Effective hole mass and transverse speed of sound for a set of crystals of four elements

Below are the effective hole mass and transverse speed of sound of 14 crystals of four elements. All values come from r2SCAN calculations run in the unnamed plane-wave code.

| crystal | hole mass (mₑ) | transverse speed of sound (km/s) |
|---|---|---|
| HfZn2SiO6 (R3) | 2.997 | 3.9 |
| Mg2ZnCdO4 (Amm2) | 2.345 | 2.6 |
| SrMnWO6 (P312) | 1.871 | 2.9 |
| ScAlGa2N4 (P-42m) | 1.610 | 4.2 |
| Sr2HfPbO6 (Fm-3m) | 1.280 | 3.3 |
| ZrTi3Ni4Ge4 (P-43m) | 0.737 | 3.7 |
| ScVPb2O6 (Amm2) | 0.593 | 2.2 |
| Be3CdSeS3 (R3m) | 0.514 | 3.4 |
| MgCdSeS (Pmm2) | 0.475 | 2.1 |
| TaAlPb2O6 (Fm-3m) | 0.465 | 3.2 |
| Y3Sc2InN6 (P3m1) | 0.446 | 4.5 |
| ScAl2GaN4 (P4/mmm) | 0.361 | 6.1 |
| ZnBe3Te2S2 (R3m) | 0.356 | 3.2 |
| Ga4SbAsP2 (Pm) | 0.138 | 3.1 |

In this table, effective hole mass and transverse speed of sound show no clear relation to each other.